For 10 crystals of space group P4/mmm, we calculated effective hole mass and minimum direct gap with LDA, using FLEUR. The results are given in the following table. Structural relaxation had been done separately, with PBEsol, prior to the calculations reported here. Unlike the other columns, the mean atomic mass is taken from the formula and not from the calculations.

| crystal | mean atomic mass (u) | hole mass (mₑ) | minimum direct gap (eV) |
|---|---|---|---|
| Cs2SnPbI6 | 135.3 | 0.06 | 0.592 |
| CsPbBrCl2 | 98.2 | 0.16 | 1.468 |
| HfTiPb2O6 | 73.7 | 0.43 | 1.616 |
| TiSnPb2O6 | 67.7 | 0.47 | 1.784 |
| Ba2TaGaO6 | 62.1 | 1.43 | 1.631 |
| Mg5ZnSe6 | 55.1 | 0.46 | 0.826 |
| Ti2SnPbO6 | 51.8 | 0.39 | 1.220 |
| Ti2GePbO6 | 47.2 | 0.43 | 1.808 |
| MgZrAl2O6 | 26.5 | 1.73 | 2.645 |
| ScAlN2 | 25.0 | 0.26 | 0.563 |

There is a general tendency for the effective hole mass to be larger in crystals whose minimum direct gap is larger. Not every pair follows the rule. For CsPbBrCl2 the minimum direct gap is 1.468 eV and for Mg5ZnSe6 it is 0.826 eV, yet the effective hole mass of CsPbBrCl2 (0.16 mₑ) is smaller than that of Mg5ZnSe6 (0.46 mₑ). The comparison of Ti2GePbO6 with Ba2TaGaO6 also runs against the tendency. Although the minimum direct gap of Ti2GePbO6 is larger (1.808 eV against 1.631 eV), its effective hole mass of 0.43 mₑ is smaller than the 1.43 mₑ found for Ba2TaGaO6. Averaged over the 6 crystals that contain lead, the effective hole mass is 0.32 mₑ. For the remaining crystals the average is 0.97 mₑ. Whether each of these crystals can be made is not answered by calculations of this type, and some exist only on paper.